Each row of the table is one of 19 crystals of four elements, and the columns give its volume per atom, density of states near the Fermi level and density. The numbers were calculated in Quantum ESPRESSO 7.5 with PBE.

```
crystal      structure  volume per atom (Å³)  DOS within 0.2 eV of the Fermi level (states/eV per atom)  density (g/cm³)
ZrHfHg2Si2       P-3m1                19.017                                                      0.725           10.581
ZnAl3FeNi3        P4mm                12.004                                                      0.584            6.541
Hf2Ti2CN            Pm                14.429                                                      0.561            9.182
Ni3Ir3Si2Ge        P-6                12.800                                                      0.561           12.707
MgAlNi6C2       P4/mmm                10.934                                                      0.556            6.492
TiNbRhMo         F-43m                15.845                                                      0.509            8.898
SrSc2NbO6          R32                13.092                                                      0.486            4.648
Ba2RuSnO6        Fm-3m                13.932                                                      0.485            7.037
Ti4VCN4            R3m                 9.516                                                      0.473            5.417
W2MoSiC2          Amm2                12.277                                                      0.430           11.626
LiGaTeO           P3m1                18.440                                                      0.409            4.959
MnFeBi2O6           R3                12.331                                                      0.401            8.413
Ca2NbRuO6         I4/m                12.112                                                      0.365            5.074
NbWMoSi6          Fmm2                13.986                                                      0.290            7.140
PtIrRu2Si4          Pm                14.068                                                      0.265           10.354
PdPt2IrSi4          Pm                15.030                                                      0.250           11.064
SrCaFe2O6       P4/mmm                11.063                                                      0.212            5.034
ZnPb2TeS2         I4mm                29.050                                                      0.200            6.397
AlInAs2N4         P3m1                14.070                                                      0.113            5.129
```

Of the crystals listed, ZnPb2TeS2 has the largest volume per atom (29.050 Å³) and Ti4VCN4 the smallest (9.516 Å³). Sorting by density does not put the crystals in any recognisable order of volume per atom. The density follows directly from two numbers: the mean atomic mass and the volume per atom. Mass in u over volume in Å³, times 1.6605, gives g/cm³. Compare MgAlNi6C2 and ZnPb2TeS2. Their densities, 6.492 g/cm³ and 6.397 g/cm³, are close, while their volumes per atom are not: 10.934 Å³ for MgAlNi6C2, 29.050 Å³ for ZnPb2TeS2.